Calculated work function, surface energy and density of states near the Fermi level, films that contain nitrogen

Calculations with PBE in CP2K 2026.2 gave the work function, surface energy and density of states near the Fermi level of 10 films that contain nitrogen, which are listed in the table.

```
crystal	crystal structure	film	work function (eV)	surface energy (J/m²)	DOS within 0.2 eV of the Fermi level (states/eV per atom)
ZrTi2N3(010)	Immm	6.6 Å	2.73	1.269	0.42
Ti2NbN3(010)	Immm	4.3 Å	2.85	1.295	0.59
HfTiCN(110)	P4/mmm	4.4 Å	2.87	1.716	0.34
Zr2HfN3(001)	Immm	4.9 Å	3.09	2.604	0.66
Hf2TiN3(001)	Immm	9.4 Å	3.53	2.928	0.54
TiMoN2(10-10)	P-3m1	7.4 Å	4.23	1.998	0.58
WMoN(110)	Imma	6.0 Å	4.35	2.694	0.93
TaWN2(010)	Pmc2_1	11.7 Å	4.41	2.505	0.36
Mo2N(10-11)	R-3m	4.9 Å	4.41	2.114	0.73
Hf5C2N3(100)	R-3m	5.6 Å	5.05	3.478	0.53
```

In most pairs of crystals, the one with the higher surface energy also had the larger work function. An example that did not follow was Hf2TiN3(001) against Mo2N(10-11). The surface energy was 2.928 J/m² for Hf2TiN3(001) and 2.114 J/m² for Mo2N(10-11), yet the work function of Hf2TiN3(001) (3.53 eV) was smaller than that of Mo2N(10-11) (4.41 eV). Of all entries, Hf5C2N3(100) had the largest work function, at 5.05 eV, and ZrTi2N3(010) the smallest, at 2.73 eV.